The table lists the minimum direct gap and ionisation energy of 7 films that contain zinc, calculated with PBEsol in CP2K. The structures used here come from an earlier relaxation with HSE06.

```
crystal	crystal structure	film	minimum direct gap (eV)	ionisation energy (eV)
Sr2ZnBiP(010)	P2_1/m	8.9 Å	0.846	4.0
ZnAl4As4Se(11-20)	R3m	4.0 Å	2.015	5.6
TaZn2N3(100)	Cmc2_1	4.9 Å	2.430	5.5
Zn2GeSnAs4(100)	I-4	11.5 Å	0.635	4.9
MgZn2P2(11-20)	P-3m1	3.9 Å	1.332	5.2
SrZnO2(010)	Pnma	6.6 Å	1.771	5.0
ZnCd4Te4Se(100)	I-4m2	6.7 Å	1.296	5.2
```

The ionisation energy mostly follows the minimum direct gap: crystals with a larger minimum direct gap generally show a higher ionisation energy. The trend does not hold for SrZnO2(010) and ZnCd4Te4Se(100). Although SrZnO2(010) has the larger minimum direct gap, 1.771 eV compared with 1.296 eV, its ionisation energy of 5.0 eV is lower than that of ZnCd4Te4Se(100), 5.2 eV. With 2.430 eV, the minimum direct gap of TaZn2N3(100) is the largest in the table. The minimum direct gap of Zn2GeSnAs4(100), 0.635 eV, is the smallest.